## Calculated mean nearest-neighbour distance, effective electron mass and effective hole mass for crystals that contain oxygen

Below are the mean nearest-neighbour distance, effective electron mass and effective hole mass of 9 crystals that contain oxygen, all computed with revPBE using VASP 6.6.1.

\begin{tabular}{lrrrr}
\hline
crystal & structure & mean nearest-neighbour distance (Å) & electron mass (mₑ) & hole mass (mₑ) \\
\hline
BaNbSbO6 & P312 & 2.1054 & 0.67 & 2.1 \\
SnSiO4 & C2 & 1.7742 & 0.68 & 1.9 \\
SiGeSn2O8 & P-1 & 1.8863 & 0.21 & 1.6 \\
KLaHf2O6 & Amm2 & 2.1994 & 0.93 & 1.4 \\
Sr2HfPbO6 & Fm-3m & 2.2625 & 0.31 & 1.3 \\
Sr2ZrHfO6 & Fm-3m & 2.2581 & 0.52 & 1.3 \\
Sr2HfSnO6 & Fm-3m & 2.2449 & 0.34 & 1.2 \\
Sr2HfGeO6 & Fm-3m & 2.1285 & 0.37 & 1.2 \\
Y2O3 & P-3m1 & 2.2915 & 0.80 & 0.9 \\
\hline
\end{tabular}

In most cases, a crystal with a larger mean nearest-neighbour distance has a smaller effective hole mass. Sr2HfPbO6 and Sr2HfSnO6 are an exception. With 2.2625 Å against 2.2449 Å, Sr2HfPbO6 has the larger mean nearest-neighbour distance, yet its effective hole mass of 1.3 mₑ is larger than the 1.2 mₑ of Sr2HfSnO6. Sr2ZrHfO6 also deviates. Its mean nearest-neighbour distance of 2.2581 Å is larger than the 2.1285 Å of Sr2HfGeO6, but its effective hole mass of 1.3 mₑ is larger than the 1.2 mₑ of Sr2HfGeO6.